Band gaps for a set of crystals of space group R-3

The table lists the band gaps of 7 crystals of space group R-3, calculated with PBEsol+U in SIESTA. Relaxation of the structures was done separately, with PBEsol. Mean atomic masses are taken from the formulas, not from the calculations.

| crystal | mean atomic mass (u) | band gap (eV) |
|---|---|---|
| MnZnO3 | 33.7 | 2.262 |
| MnSnO3 | 44.3 | 0.790 |
| MnNiO3 | 32.3 | 1.763 |
| MgTiSe3 | 61.8 | 0.689 |
| MgMnO3 | 25.4 | 2.615 |
| MgTiS3 | 33.7 | 1.146 |
| CaMnO3 | 28.6 | 2.373 |

At 2.615 eV, the band gap of MgMnO3 is the largest in the table. At 0.689 eV, that of MgTiSe3 is the smallest. Band gap and mean atomic mass tend to move in opposite directions, a larger band gap mostly paired with a lower mean atomic mass. Against this tendency, MnZnO3 has a larger band gap than MnNiO3 (2.262 eV against 1.763 eV) and yet a higher mean atomic mass (33.7 u against 32.3 u).